For 12 crystals of space group P3m1, the minimum optical phonon frequency, density and maximum zone-centre phonon frequency without LO shift given here were calculated with MACE-MPA-0+D3(BJ), using MACE 0.3.16. The mean atomic mass is not a result of the calculations but follows directly from the formula.

```
crystal     min. optical phonon at Γ (cm⁻¹)  density (g/cm³)  mean atomic mass (u)  max. phonon at Γ, no LO shift (cm⁻¹)
HfSi2SnO8                            -213.0              3.0                    40                                1096.9
BeCd3O4                              -226.9              6.1                    51                                 918.2
HfSiC2                                -26.6              7.4                    58                                 739.6
ZnSnO2                                -32.0              6.0                    54                                 554.0
Zn3Hg3Te5O                           -227.9              6.9                   121                                 461.1
AlAgS2                                 41.9              4.6                    50                                 409.7
AlIn2As3                               27.0              5.0                    80                                 344.1
Sn3Se4S2                               18.4              5.5                    82                                 305.0
Ga7InSe8                               14.4              5.1                    77                                 289.8
CdHgS2                                 27.0              6.1                    94                                 283.8
Cd2AsBr                                25.7              5.0                    95                                 212.6
HgZnTe2                                30.1              6.8                   130                                 168.4
```

The minimum optical phonon frequency is highest for AlAgS2 and lowest for Zn3Hg3Te5O, with values of 41.9 cm⁻¹ and -227.9 cm⁻¹. The minimum optical phonon frequency and the maximum zone-centre phonon frequency without LO shift tend to move in opposite directions: a higher minimum optical phonon frequency usually comes with a lower maximum zone-centre phonon frequency without LO shift. For AlAgS2 (minimum optical phonon frequency 41.9 cm⁻¹, maximum zone-centre phonon frequency without LO shift 409.7 cm⁻¹) and Cd2AsBr (minimum optical phonon frequency 25.7 cm⁻¹, maximum zone-centre phonon frequency without LO shift 212.6 cm⁻¹), the tendency fails: the higher minimum optical phonon frequency belongs to AlAgS2, yet its maximum zone-centre phonon frequency without LO shift is higher. BeCd3O4 and Zn3Hg3Te5O have nearly the same minimum optical phonon frequency, -226.9 cm⁻¹ and -227.9 cm⁻¹, but clearly different maximum zone-centre phonon frequencies without LO shift, 918.2 cm⁻¹ and 461.1 cm⁻¹.

The phonon frequencies are listed in the table below. Imaginary frequencies are written as negative numbers, and any of them means that the structure is not stable in this form.